## Reading a table of crystals that contain silicon: Debye temperature and longitudinal speed of sound

The Debye temperature and longitudinal speed of sound of 10 crystals that contain silicon appear in the table that follows. They come from calculations with MACE-MPA-0, carried out in MACE 0.3.16.

```
crystal,structure,elastic Debye temperature (K),longitudinal speed of sound (km/s)
WMo2Si6,C222,685.0,8.385
Li8SiGeO8,Amm2,682.0,7.679
Si10GePb,Cm,386.2,5.948
PdPtSi4,Fdd2,368.2,5.723
Zr2Pt2Si3Ge,Pmm2,328.6,4.750
Ti3PdSi2Ge2,Pm,320.1,5.067
SiGe7,P-43m,347.3,5.225
ZrCoSi2Ge2,R3m,404.8,5.702
ScInSi2O7,C2/c,579.6,7.626
Li2Sc2SiGe3O12,P1,495.2,6.589
```

The Debye temperature and the longitudinal speed of sound broadly rise together: the crystals with a higher Debye temperature are, for the most part, those with a higher longitudinal speed of sound. Compare Zr2Pt2Si3Ge with Ti3PdSi2Ge2. The Debye temperature of Zr2Pt2Si3Ge is higher (328.6 K against 320.1 K), while its longitudinal speed of sound is lower (4.750 km/s against 5.067 km/s). Of the crystals listed, 3 contain oxygen. Their mean Debye temperature is 585.6 K, against 405.7 K for the others.